## Calculated work function and density of states near the Fermi level for films with (010) faces

We calculated work function and density of states near the Fermi level for 12 films with (010) faces with PW91, using SIESTA 5.4.2. The table gives the results. All structures had been relaxed with PBEsol before these calculations.

| crystal | crystal structure | film | work function (eV) | DOS within 0.2 eV of the Fermi level (states/eV per atom) |
|---|---|---|---|---|
| YZrPt2(010) | Amm2 | 5.3 Å | 3.3 | 0.765 |
| HfTiSi2(010) | Pmc2_1 | 10.2 Å | 3.7 | 0.678 |
| CoNiSi2(010) | – | 12 Å, Co at the surface | 3.9 | 0.476 |
| CaZrCo4Si4(010) | C2/m | 7.6 Å | 4.0 | 0.686 |
| CoCuAg2(010) | C2/m | 5.4 Å | 4.1 | 0.927 |
| PdPtSiGe(010) | Pmc2_1 | 6.1 Å | 4.2 | 0.417 |
| VNi2(010) | Immm | 8.8 Å | 4.2 | 1.249 |
| Ta2NbN3(010) | Imm2 | 9.0 Å | 4.3 | 0.520 |
| TiPdSi2(010) | P2_1/m | 3.5 Å | 4.4 | 0.763 |
| AgAu3(010) | C2/m | 5.7 Å | 4.5 | 0.358 |
| NiPtGe2(010) | Pmc2_1 | 11.9 Å | 4.5 | 0.502 |
| TiIrO4(010) | P2_1/c | 4.6 Å | 6.2 | 0.810 |

TiIrO4(010) has the largest work function in the table, 6.2 eV. The smallest work function, 3.3 eV, belongs to YZrPt2(010). There is no evident relation between the work function and the density of states near the Fermi level among the crystals listed. Of the crystals listed, 3 contain titanium. Their mean work function is 4.8 eV, compared with 4.1 eV for the others.